Crystals that contain arsenic: calculated formation energy, mean nearest-neighbour distance and band gap

The table lists the formation energy, mean nearest-neighbour distance and band gap of 11 crystals that contain arsenic, as calculated with r2SCAN in the unnamed code.

```
crystal,structure,formation energy (eV/atom),mean nearest-neighbour distance (Å),band gap (eV)
Al3As2P,I-4m2,-0.665,2.42,1.8
BiAsSe,Pnma,-0.179,2.68,0.0
Ga2SbAs,P3m1,-0.293,2.51,0.0
Y2TaAs3O,Immm,-1.486,2.47,0.0
GaAlAs2,Cm,-0.543,2.46,1.7
K3As5O9,P31m,-1.519,1.90,3.5
Hg6As3P,R-3m,0.361,2.71,0.0
In6Sb3AsP2,P31m,-0.254,2.65,0.0
Mg2Ge2As3P,C2,-0.371,2.43,1.5
TaVSi2As2,P4mm,-0.498,2.56,0.0
MgCdPb2As4,I-4,-0.174,2.65,0.0
```

Crystals with a larger mean nearest-neighbour distance tend to have a higher formation energy as well. Against the trend, a larger mean nearest-neighbour distance is found for Y2TaAs3O than for Mg2Ge2As3P (2.47 Å and 2.43 Å), whereas the formation energy of Y2TaAs3O is lower: -1.486 eV/atom, compared with -0.371 eV/atom.